# Calculated work function, net spin moment per atom and density of states near the Fermi level of films that contain nickel

We look at the work function, net spin moment per atom and density of states near the Fermi level of 10 films that contain nickel. The numbers are calculated, not measured. The method is vdW-DF-C09, and the program is SIESTA 5.4.2. The atomic positions and cells had already been relaxed with PBEsol.

| crystal | crystal structure | film | work function (eV) | net moment per atom (μB) | DOS within 0.2 eV of the Fermi level (states/eV per atom) |
|---|---|---|---|---|---|
| FeNi(001) | C2/m | 4.3 Å | 4.0 | 1.79 | 1.04 |
| MnGaNi2(100) | I4/mmm | 5.6 Å | 4.3 | 1.05 | 0.69 |
| Mn2NiPd(110) | P4/mmm | 8.1 Å | 4.4 | 2.17 | 0.55 |
| Al5Fe2Ni7(110) | – | 14 Å, Fe at the surface | 4.5 | 0.51 | 0.65 |
| Co3Ni2Ir(10-10) | P-3m1 | 8.8 Å | 4.7 | 1.08 | 1.33 |
| NiAu(001) | C2/m | 12.9 Å | 5.0 | 0.21 | 1.28 |
| FeNi3(111) | Cu3Au type | 6.0 Å | 5.1 | 1.21 | 0.99 |
| NiCu(100) | C2/m | 4.0 Å | 5.2 | 0.18 | 1.15 |
| NiPt(110) | P4/mmm | 11.4 Å | 5.2 | 0.53 | 1.57 |
| Ni3Pd2Pt(100) | – | 13 Å, Pt at the surface | 5.4 | 0.54 | 1.71 |

The largest work function in the table is that of Ni3Pd2Pt(100). The smallest is that of FeNi(001). The density of states near the Fermi level and the work function tend to go together. A higher density of states near the Fermi level mostly comes with a larger work function. FeNi(001) and Al5Fe2Ni7(110) do not fit the tendency. FeNi(001) has a higher density of states near the Fermi level (1.04 states/eV per atom, against 0.65 states/eV per atom for Al5Fe2Ni7(110)). Its work function is smaller all the same (4.0 eV, against 4.5 eV).